For 9 crystals of space group F-43m we compute the volume per atom and density with PBEsol, using the unnamed plane-wave code, and collect the results in the table below. Calculations of this kind do not show whether all of these crystals can be made. Some of them exist only on paper.

```
crystal   volume per atom (Å³)  density (g/cm³)
HfTiO4                  26.893            2.988
Ga8SbP7                 21.081            4.413
GaMo4S8                 17.363            5.223
Cu8SeSO2                16.236            5.552
LiCoNiGe                10.723            7.634
TiNbCo4                 11.978            8.700
ZrMnIrSi                14.069           10.813
TiAlIrRu                13.748           11.117
TiNiRuW                 13.835           11.747
```

The volume per atom spans a range from 10.723 Å³ for LiCoNiGe to 26.893 Å³ for HfTiO4. Crystals with a larger volume per atom mostly have a lower density.

Compare TiNiRuW with LiCoNiGe. The volume per atom of TiNiRuW is larger (13.835 Å³ against 10.723 Å³), while its density is higher (11.747 g/cm³ against 7.634 g/cm³). The higher density of TiNiRuW compared with LiCoNiGe comes from the mass of its atoms. With a mean atomic mass of 98 u against 49 u, TiNiRuW exceeds LiCoNiGe in density despite its larger volume per atom.